### Computed volume per atom and density for a set of crystals that contain tin

The table below summarises the volume per atom and density of 9 crystals that contain tin. All values were obtained from r2SCAN calculations performed in VASP 6.6.1.

```
crystal,structure,volume per atom (Å³),density (g/cm³)
Ba2ScSnO6,Fm-3m,14.444,6.143
Ag8SnSe6,Pmn2_1,23.232,6.936
Pt3Sn7,Im-3m,22.778,10.324
SnSb,P4/mmm,28.915,6.905
Ta6AlSnC4,P-6m2,13.654,12.967
Cr3Sn,P6_3/mmc,14.122,8.075
K2SnBr6,P4/mnc,33.238,3.754
MgCuSn,half-Heusler,19.635,5.823
BaSrSn,half-Heusler,46.496,4.091
```

Across the table, the volume per atom spans from 13.654 Å³ in Ta6AlSnC4 up to 46.496 Å³ in BaSrSn. In broad terms, the volume per atom tends to be smaller where the density is higher. Ag8SnSe6 and Ba2ScSnO6 run counter to this tendency. The density of Ag8SnSe6 (6.936 g/cm³) exceeds that of Ba2ScSnO6 (6.143 g/cm³), whereas the volume per atom of Ag8SnSe6 (23.232 Å³) is larger than that of Ba2ScSnO6 (14.444 Å³). Ag8SnSe6 exhibits the larger volume per atom yet the higher density, a result attributable to its mean atomic mass of 97.0 u, compared with 53.4 u for Ba2ScSnO6.